Each row of the table is one of 7 crystals of space group P-4m2 that contain nitrogen, and the columns give its lattice parameter a and density. The numbers were calculated in UPET with PET-OMAD-S+D3(BJ).

```
crystal  a (Å)  density (g/cm³)
GaInN2    3.32            6.737
Ga2AsN    3.56            5.919
InAlN2    3.27            5.612
GaBN2     2.80            5.468
GaAlN2    3.12            4.819
AlBN2     2.78            3.437
KMgScN2   3.87            2.505
```

In this table the density and the lattice parameter a show no clear relation. The largest lattice parameter a here is that of KMgScN2, 3.87 Å, and the smallest is that of AlBN2, 2.78 Å. If you separate the 3 crystals that contain aluminium from the others, their mean lattice parameter a is 3.06 Å, against 3.39 Å for the remainder.